Band gaps of crystals of space group P-3m1 that contain oxygen, calculated values

Using FLEUR with LDA, the band gaps were calculated for 11 crystals of space group P-3m1 that contain oxygen, and the results are collected below. All calculations start from geometries previously relaxed with PBEsol. The mean atomic mass column follows from the formulas and is not an outcome of the calculations.

```
crystal	band gap (eV)	mean atomic mass (u)
Ho2SO2	0.000	78.78
Sm2O3	0.000	69.74
Sc2O3	3.373	27.58
Pr2O3	0.000	65.96
Gd2O3	2.776	72.50
Zr2HfO6	3.328	50.77
La2O3	3.731	65.16
Pr2SeO2	0.000	78.56
La2SO2	2.882	68.38
Y2O3	4.091	45.16
Y2SO2	2.803	48.37
```

Mean atomic mass and band gap broadly run against each other in this set, with a higher mean atomic mass usually matched by a smaller band gap. The tendency does not hold for Gd2O3 and Pr2O3. Although Gd2O3 has a higher mean atomic mass (72.50 u, against 65.96 u for Pr2O3), its band gap of 2.776 eV is larger than the 0.000 eV of Pr2O3. Sm2O3 (mean atomic mass 69.74 u, band gap 0.000 eV) and La2SO2 (mean atomic mass 68.38 u, band gap 2.882 eV) are nearly matched in the first property and distinct in the second. In the series Sc2O3 3.373 eV, Y2O3 4.091 eV, La2O3 3.731 eV, where one element moves down its group, the band gap does not change in one direction throughout.